# Table of formation energy and band gap for crystals of space group F-43m that contain nitrogen

Using GPAW 26.7.0 with PBE, we computed the formation energy and band gap of 8 crystals of space group F-43m that contain nitrogen. The results are listed in the table. The mean atomic mass followed from the formula and was therefore not one of the calculated results.

| crystal | mean atomic mass (u) | formation energy (eV/atom) | band gap (eV) |
|---|---|---|---|
| HfSi4GeN8 | 33.97 | -0.716 | 2.74 |
| SiGe5N8 | 35.95 | -0.033 | 1.92 |
| ZnSnN2 | 53.03 | 0.171 | 0.00 |
| YFeNi4N8 | 35.11 | 0.366 | 0.00 |
| Si4GePbN8 | 36.02 | -0.339 | 1.78 |
| ZrSi4GeN8 | 27.73 | -0.710 | 2.69 |
| TiSi4GeN8 | 24.64 | -0.743 | 2.98 |
| Ge5SnN8 | 42.42 | 0.130 | 1.38 |

I found that a higher formation energy usually went together with a smaller band gap. The trend was broken by SiGe5N8 and Si4GePbN8: although the formation energy of SiGe5N8 (-0.033 eV/atom) was higher than that of Si4GePbN8 (-0.339 eV/atom), its band gap (1.92 eV) was larger than that of Si4GePbN8 (1.78 eV). The highest formation energy in the table was found for YFeNi4N8, at 0.366 eV/atom, while the lowest formation energy was that of TiSi4GeN8, at -0.743 eV/atom. The band gaps from PBE were likely smaller than measured ones, since this is usually the case for PBE. It should be kept in mind that calculations of this kind cannot tell whether every one of these crystals can be made. Some have only been proposed on paper.